### Table of elastic constant C12, Fermi velocity and elastic constant C44 for crystals of two elements

Each row holds one of 10 crystals of two elements. The columns give elastic constant C12, Fermi velocity and elastic constant C44. The values come from calculations with WC in SIESTA.

```
crystal,structure,C12 (GPa),mean Fermi velocity (×10⁵ m/s),C44 (GPa)
MgZr,CsCl type,70.71,3.13,66.4
ZrN,WC type,157.02,3.20,80.1
TaFe3,Fm-3m,192.64,3.31,111.4
HfN,WC type,158.12,3.48,96.3
MnZn3,Cu3Au type,104.97,5.10,112.5
InBi,P4/nmm,41.72,6.67,28.2
MgPd,P4/mmm,76.33,7.66,69.1
NbC,rock salt,126.68,8.13,172.0
Li2Zn,P6/mmm,16.46,8.49,12.4
CaTl,CsCl type,29.50,9.22,30.9
```

The elastic constant C44 is highest for NbC (172.0 GPa). It is lowest for Li2Zn (12.4 GPa). A higher elastic constant C44 mostly goes with a higher elastic constant C12. This is a tendency, not a strict rule. The tendency fails for MnZn3 and ZrN. The elastic constant C44 is 112.5 GPa for MnZn3 and 80.1 GPa for ZrN. The elastic constant C12 is 104.97 GPa for MnZn3 and 157.02 GPa for ZrN, so that of MnZn3 is lower. The crystals TaFe3 and MnZn3 have nearly the same elastic constant C44, 111.4 GPa and 112.5 GPa. Their elastic constant C12 differs clearly, with 192.64 GPa for TaFe3 and 104.97 GPa for MnZn3.